The table below lists the change in volume per atom and density of states near the Fermi level of 13 point defects in crystals that contain arsenic. All values were calculated with PBEsol in the unnamed plane-wave code.

```
crystal      crystal structure                      defect  change in volume (%)  DOS within 0.4 eV of the Fermi level (states/eV per atom)
Al5GaAs3N3                P3m1  Se-doped, cell of 48 atoms                   0.3                                                        0.1
Ba2Mn3As2O2              I-4m2  Ge-doped, cell of 36 atoms                   0.0                                                        0.4
Cu3AsSe4                 I-42m   P-doped, cell of 32 atoms                  -1.3                                                        0.4
InAs                 rock salt  Pb-doped, cell of 32 atoms                   0.7                                                        0.5
Ga4Sb3As                 P-43m  Si-doped, cell of 32 atoms                  -0.5                                                        0.1
NbAsP                     C2/m   O-doped, cell of 36 atoms                  -1.4                                                        0.2
ZrAs                  P6_3/mmc  Si-doped, cell of 32 atoms                  -0.1                                                        0.3
ZrPdAs                   P-62m  Ti-doped, cell of 27 atoms                  -0.9                                                        0.6
BaFe2As2                I4/mmm  Sb-doped, cell of 25 atoms                   1.9                                                        0.8
NbVAs2Cl2                 P2/m  Ru-doped, cell of 24 atoms                  -3.0                                                        0.5
ScMnAsO                 P4/nmm  Cd-doped, cell of 32 atoms                   2.1                                                        0.4
GaIn3Sb2As2                 Pm                      25% Sn                   0.0                                                        0.4
RbCd4As3                  R-3m  Se-doped, cell of 32 atoms                   1.0                                                        0.1
```

Ordering the crystals by density of states near the Fermi level did not bring their change in volume per atom into any evident pattern. The change in volume per atom ranged from -3.0 % for Ru-doped NbVAs2Cl2 to 2.1 % for Cd-doped ScMnAsO.